Crystals that contain tin: maximum zone-centre phonon frequency without LO shift and density

The table lists the maximum zone-centre phonon frequency without LO shift and density of 9 crystals that contain tin, calculated with SevenNet-l3i5 in SevenNet.

| crystal | structure | max. phonon at Γ, no LO shift (cm⁻¹) | density (g/cm³) |
|---|---|---|---|
| Si5Ge6Sn | Cm | 347 | 4.2 |
| Cd2SiSnP4 | I-4 | 424 | 4.3 |
| CsSnF3 | cubic perovskite | 125 | 4.7 |
| SiSnC2 | P6_3mc | 863 | 5.4 |
| NaScSn2O6 | I-42m | 752 | 5.4 |
| BaCaSn2O6 | P4/mmm | 752 | 6.0 |
| WSnO5 | Pm | 848 | 6.3 |
| ZnIn2SnO6 | R-3 | 612 | 6.5 |
| Cu3Ag3Sn2 | R3m | 149 | 9.1 |

At the top of the range of density is Cu3Ag3Sn2 with 9.1 g/cm³. At the bottom is Si5Ge6Sn with 4.2 g/cm³. The density and the maximum zone-centre phonon frequency without LO shift show no clear relation in this table. Averaged over the 3 crystals that contain silicon, the density is 4.6 g/cm³, compared with 6.3 g/cm³ for the rest.